# Table of densities of states near the Fermi level for crystals of the CdI2 type

We calculated the densities of states near the Fermi level of 8 crystals of the CdI2 type with PBEsol, using FLEUR, and collected the results in this table. These calculations start from structures that were relaxed with r2SCAN beforehand. No calculation is needed for the mean atomic mass, since the formula fixes it.

```
crystal  DOS within 0.2 eV of the Fermi level (states/eV per atom)  mean atomic mass (u)
V2C                                                          0.515                  38.0
Nb2C                                                         0.464                  65.9
Al2In                                                        0.427                  56.3
BaSi2                                                        0.332                  64.5
AgAu2                                                        0.276                 167.3
Ta2C                                                         0.246                 124.6
BaGe2                                                        0.149                  94.2
Ag2F                                                         0.127                  78.2
```

In most cases, the crystals with a higher mean atomic mass show a lower density of states near the Fermi level. Not every pair fits. The mean atomic mass of AgAu2 is higher than that of Ag2F (167.3 u against 78.2 u), and still the density of states near the Fermi level of AgAu2 is higher (0.276 states/eV per atom against 0.127 states/eV per atom). At 0.515 states/eV per atom, the density of states near the Fermi level of V2C is the highest density of states near the Fermi level here. The lowest density of states near the Fermi level is that of Ag2F, at 0.127 states/eV per atom. Here the density of states near the Fermi level falls steadily as one element moves down its group: V2C 0.515 states/eV per atom, Nb2C 0.464 states/eV per atom, Ta2C 0.246 states/eV per atom.